**Calculated elastic constant C44 and lattice parameter c of crystals of the CdI2 type that contain selenium**

The table lists the elastic constant C44 and lattice parameter c of 8 crystals of the CdI2 type that contain selenium. All values come from calculations with PBE+D3(BJ) in the unnamed code.

| crystal | C44 (GPa) | c (Å) |
|---|---|---|
| HfSe2 | 14.15 | 6.087 |
| GeSe2 | 10.62 | 5.941 |
| ZrSe2 | 15.12 | 6.032 |
| TaSe2 | 21.87 | 6.147 |
| SnSe2 | 10.79 | 6.007 |
| VSe2 | 23.99 | 5.993 |
| NbSe2 | 25.05 | 6.123 |
| TiSe2 | 22.66 | 5.867 |

No clear pattern connects the elastic constants C44 in this table with the lattice parameters c. Of all entries, NbSe2 has the highest elastic constant C44 (25.05 GPa) and GeSe2 the lowest elastic constant C44 (10.62 GPa). In the series VSe2 23.99 GPa, NbSe2 25.05 GPa, TaSe2 21.87 GPa, one element moves down its group of the periodic table, but the elastic constant C44 does not change in one direction throughout.